**Computed values of density, transverse speed of sound and Poisson's ratio for crystals that contain oxygen**

Listed below are 14 crystals that contain oxygen with their density, transverse speed of sound and Poisson's ratio. The values were calculated in SevenNet at the SevenNet-0 level.

```
crystal        structure  density (g/cm³)  transverse speed of sound (km/s)  Poisson's ratio
Cr2SO9              Cmmm              3.3                             5.154            0.204
Ba3Ti2SnO9         P-3m1              6.3                             3.873            0.248
ZrSiN2O               Cm              3.7                             3.791            0.272
SiGeSn2O8          I-4m2              5.6                             3.723            0.315
Sc2GaInO6             R3              5.2                             3.570            0.326
HfO2            fluorite             10.7                             3.143            0.307
Sr4HfNb3O12          P-1              6.1                             3.085            0.337
CaMgCdO3            C2/m              4.2                             2.837            0.345
MgZn6CdO8             Pm              5.3                             2.612            0.368
MgIn2Cd2SiO8          Cm              5.7                             2.569            0.363
Ba4Zr2Hf2S11O     I4/mmm              4.8                             2.543            0.316
NaNO3               R-3c              2.2                             2.344            0.311
Li2CuAuO2           Fmmm              6.8                             2.018            0.320
ScFeAu2O4           C2/m              8.5                             1.943            0.389
```

Where the Poisson's ratio was higher, the transverse speed of sound was usually lower. Sr4HfNb3O12 and NaNO3 went against this. With a Poisson's ratio of 0.337, Sr4HfNb3O12 exceeded NaNO3, at 0.311, yet the transverse speed of sound of Sr4HfNb3O12 was 3.085 km/s and thus higher than the 2.344 km/s of NaNO3.

Similar Poisson's ratios did not mean similar transverse speeds of sound. SiGeSn2O8 and Li2CuAuO2 had Poisson's ratios of 0.315 and 0.320 but transverse speeds of sound of 3.723 km/s and 2.018 km/s. No crystal in the table had a transverse speed of sound above that of Cr2SO9, which was 5.154 km/s, or below that of ScFeAu2O4, which was 1.943 km/s. Whether every crystal listed can actually be made was not shown by these calculations. Some exist only on paper.